Calculated formation energy and volume per atom of crystals of space group I4/mmm that contain germanium

All entries in the table below, the formation energy and volume per atom of 13 crystals of space group I4/mmm that contain germanium, are results of calculations with PBE+U performed in VASP.

<table>
<tr><th>crystal</th><th>formation energy (eV/atom)</th><th>volume per atom (Å³)</th></tr>
<tr><td>Eu3Pt4Ge16</td><td>-0.389</td><td>21.3</td></tr>
<tr><td>Eu4PdGe12</td><td>-0.341</td><td>21.2</td></tr>
<tr><td>Ba2GdRu4Ge16</td><td>-0.241</td><td>21.0</td></tr>
<tr><td>BaEu2Ir4Ge16</td><td>-0.361</td><td>21.0</td></tr>
<tr><td>Eu3Ir4Ge16</td><td>-0.339</td><td>20.9</td></tr>
<tr><td>BaEu2Rh4Ge16</td><td>-0.391</td><td>20.8</td></tr>
<tr><td>EuNi2Ge3</td><td>-0.421</td><td>17.7</td></tr>
<tr><td>Gd4Co4Ge7</td><td>-0.531</td><td>17.4</td></tr>
<tr><td>Eu2Ru5Ge9</td><td>-0.154</td><td>17.1</td></tr>
<tr><td>GdTm2Mn6Ge6</td><td>-0.455</td><td>16.7</td></tr>
<tr><td>Gd2Zr2Co4Ge7</td><td>-0.558</td><td>16.4</td></tr>
<tr><td>VIn6Ge2O9</td><td>-1.501</td><td>15.8</td></tr>
<tr><td>MnFe6Ge2O9</td><td>-1.119</td><td>14.2</td></tr>
</table>

- Crystals with a higher formation energy mostly show a larger volume per atom too, even if a few do not follow this pattern.
- Compare Eu2Ru5Ge9 with Eu3Pt4Ge16. Although Eu2Ru5Ge9 has the higher formation energy (-0.154 eV/atom versus -0.389 eV/atom), its volume per atom of 17.1 Å³ is smaller than that of Eu3Pt4Ge16, which is 21.3 Å³.
- The formation energy spans a range from -1.501 eV/atom for VIn6Ge2O9 to -0.154 eV/atom for Eu2Ru5Ge9.

Whether every crystal listed here can be made is not something these calculations can answer, and some are known only on paper.